For 9 point defects in crystals that contain titanium, the distance to the site's neighbours and density of states near the Fermi level were calculated with r2SCAN, using the unnamed plane-wave code. The values are given in the table below.

```
crystal       crystal structure                                             defect  mean distance to neighbours (Å)  DOS within 0.4 eV of the Fermi level (states/eV per atom)
Ti2Rh                    I4/mmm                         Ta-doped, cell of 27 atoms                           2.9028                                                       0.55
Ti3Ta3Cu2Ru4              P-3m1                                           8.33% Sc                           2.9038                                                       0.50
Ti8C5                      R-3m                          O-doped, cell of 52 atoms                           2.1830                                                       0.46
Ti2Ga                  P6_3/mmc                         Ge-doped, cell of 36 atoms                           2.7950                                                       0.94
Ti3Pd5                   P4/mmm                         Nb-doped, cell of 32 atoms                           2.9318                                                       0.72
TiNbCN                      R3m                                           14.3% Cl                           2.4906                                                       0.40
Hf4TiC5                    R-3m                         Sc-doped, cell of 30 atoms                           2.3290                                                       0.16
Ti3VSi2Ge2                 Pmmm  12.5% Al, −1.6% biaxial strain in the (001) plane                           2.7345                                                       0.60
ZrTi2N3                  I4/mmm                         Mo-doped, cell of 30 atoms                           2.2510                                                       0.38
```

Ge-doped Ti2Ga is found to have the highest density of states near the Fermi level in the table (0.94 states/eV per atom), while Sc-doped Hf4TiC5 has the lowest (0.16 states/eV per atom). Crystals with a larger distance to the site's neighbours mostly have a higher density of states near the Fermi level as well. An exception is found in Ti3Ta3Cu2Ru4 with 8.33% Sc and Ge-doped Ti2Ga: Ti3Ta3Cu2Ru4 with 8.33% Sc has the larger distance to the site's neighbours of the two (2.9038 Å against 2.7950 Å), yet its density of states near the Fermi level is lower than that of Ge-doped Ti2Ga (0.50 states/eV per atom against 0.94 states/eV per atom). Sc-doped Hf4TiC5 and O-doped Ti8C5 constitute a further counterexample. The larger distance to the site's neighbours is obtained for Sc-doped Hf4TiC5, at 2.3290 Å compared with 2.1830 Å for O-doped Ti8C5. Nevertheless, the density of states near the Fermi level of Sc-doped Hf4TiC5 (0.16 states/eV per atom) is lower than the 0.46 states/eV per atom calculated for O-doped Ti8C5.